**Survey of densities of states near the Fermi level across crystals of space group I4/mmm**

The table below gives the densities of states near the Fermi level of 6 crystals of space group I4/mmm, calculated with r2SCAN+rVV10 in VASP. Prior to these calculations, all structures had been relaxed using PBE. Mean atomic masses are included for reference. They are fixed by the composition and do not come from the calculations.

| crystal | mean atomic mass (u) | DOS within 0.2 eV of the Fermi level (states/eV per atom) |
|---|---|---|
| LaNi2B2C | 48 | 0.36 |
| Al3Sb2P | 59 | 0.43 |
| HfAl3 | 65 | 0.28 |
| Ga3Sb2P | 81 | 0.45 |
| In3Sb2P | 103 | 0.57 |
| Ba2Sb | 132 | 0.48 |

The mean atomic mass and the density of states near the Fermi level broadly rise together: entries whose mean atomic mass is higher mostly have a density of states near the Fermi level that is higher too. One departure from the trend involves HfAl3 and LaNi2B2C. The mean atomic mass is 65 u for HfAl3 and 48 u for LaNi2B2C, whereas the density of states near the Fermi level is 0.28 states/eV per atom and 0.36 states/eV per atom respectively, so the density of states near the Fermi level of HfAl3 is lower despite its higher mean atomic mass. Moving down the group within the series Al3Sb2P 0.43 states/eV per atom, Ga3Sb2P 0.45 states/eV per atom, In3Sb2P 0.57 states/eV per atom, the density of states near the Fermi level goes up each time.